## Calculated maximum atomic spin moments of crystals that contain manganese

Listed: 11 crystals that contain manganese, with their maximum atomic spin moments from LDA calculations in SIESTA 5.4.2. Structural relaxation was done separately, with PBEsol. Unlike the other columns, the mean atomic mass is not a result of the calculations but of the formula.

```
crystal,structure,mean atomic mass (u),max. spin moment of an atom (μB)
TiMnCo4Pb2,P4/nmm,94.12,3.2
MnAlNiIr,Pmmm,83.21,3.4
MnNi9Pt2,P-3m1,81.11,3.1
MnCoNi5Pt,Pmmm,75.30,2.9
MnInNi2,Heusler,71.79,3.3
MnGaCo2,Heusler,60.63,2.7
MnFeNi6,P4/mmm,57.87,3.1
MnNi3,Cu3Au type,57.75,3.0
Mn2Fe3Co3,Pmma,56.78,2.4
MnZnO3,R32,33.66,2.5
Mn2O3,R-3c,31.57,1.9
```

Crystals with a larger maximum atomic spin moment mostly have a higher mean atomic mass as well. Counterexample: MnFeNi6 and MnCoNi5Pt. Maximum atomic spin moment: 3.1 μB and 2.9 μB. Mean atomic mass: 57.87 u and 75.30 u. So MnFeNi6 has the larger maximum atomic spin moment and yet the lower mean atomic mass. Another exception follows from the values. Maximum atomic spin moment: MnInNi2 3.3 μB, MnNi9Pt2 3.1 μB. Mean atomic mass: MnInNi2 71.79 u, MnNi9Pt2 81.11 u. Thus MnInNi2 has the larger maximum atomic spin moment of the two, while its mean atomic mass is lower. The maximum atomic spin moment is largest for MnAlNiIr (3.4 μB) and smallest for Mn2O3 (1.9 μB). Of the crystals, 6 contain nickel. Their mean maximum atomic spin moment is 3.1 μB, against 2.5 μB for the others.